Below are the lattice parameter a, density and formation energy of 9 crystals of space group Pmmm. They were calculated with ABINIT 10.8.3, using PBE. The mean atomic mass required no calculation. It was determined from the formula of each crystal.

```
crystal	a (Å)	density (g/cm³)	formation energy (eV/atom)	mean atomic mass (u)
ZrTiH2	3.07	5.055	-0.3741	35.3
Ti2SiGe	3.66	5.260	-0.4775	49.1
KAgPdBr4	4.04	4.333	-0.7703	81.9
KLiPdBr4	4.03	3.592	-1.1122	67.4
CsKPdBr4	4.68	3.489	-1.2852	85.4
SrHfTiPbO6	4.07	7.710	-2.7861	61.7
SrMgHfTiO6	4.02	5.641	-2.8532	43.4
BaSrZrTiO6	4.11	5.578	-3.1597	46.0
BaSrHfTiO6	4.09	6.721	-3.2022	54.7
```

Crystals with a larger lattice parameter a mostly had a lower formation energy. Against this tendency, the formation energy of KAgPdBr4 (−0.7703 eV/atom) was higher than that of SrMgHfTiO6 (−2.8532 eV/atom), even though its lattice parameter a was larger (4.04 Å against 4.02 Å). The comparison of CsKPdBr4 with BaSrHfTiO6 gave another exception. CsKPdBr4 had the larger lattice parameter a, at 4.68 Å against 4.09 Å, and yet its formation energy was higher, at −1.2852 eV/atom against −3.2022 eV/atom. The largest lattice parameter a was found for CsKPdBr4, at 4.68 Å. The smallest lattice parameter a belonged to ZrTiH2, at 3.07 Å.